### Longitudinal speed of sound, Poisson's ratio and minimum optical phonon frequency of crystals of space group Cm

The table lists 8 crystals of space group Cm. For each one it gives the longitudinal speed of sound, Poisson's ratio and minimum optical phonon frequency. All values were calculated with PET-OMAD-S+D3(BJ) in UPET 0.3.1.

```
crystal     longitudinal speed of sound (km/s)  Poisson's ratio  min. optical phonon at Γ (cm⁻¹)
AlInBN3                                  7.900           0.3076                           167.80
AlGaInN3                                 6.963           0.2984                           128.57
Al5GaAs2P4                               6.460           0.2951                            62.70
AlGaInP3                                 5.721           0.3011                            71.26
AlGaInAs3                                4.588           0.2988                            52.61
Zn6Se5S                                  4.496           0.3193                            45.58
AlGaInSb3                                3.937           0.3011                            42.31
ZnCd3Se4                                 3.683           0.3761                            30.08
```

Compare the longitudinal speed of sound and minimum optical phonon frequency columns. Mostly, where the longitudinal speed of sound is higher, the minimum optical phonon frequency is higher too. The trend is not strict. For Al5GaAs2P4 the longitudinal speed of sound is 6.460 km/s, for AlGaInP3 it is 5.721 km/s. So Al5GaAs2P4 has the higher longitudinal speed of sound. But the minimum optical phonon frequency of Al5GaAs2P4 (62.70 cm⁻¹) is lower than that of AlGaInP3 (71.26 cm⁻¹).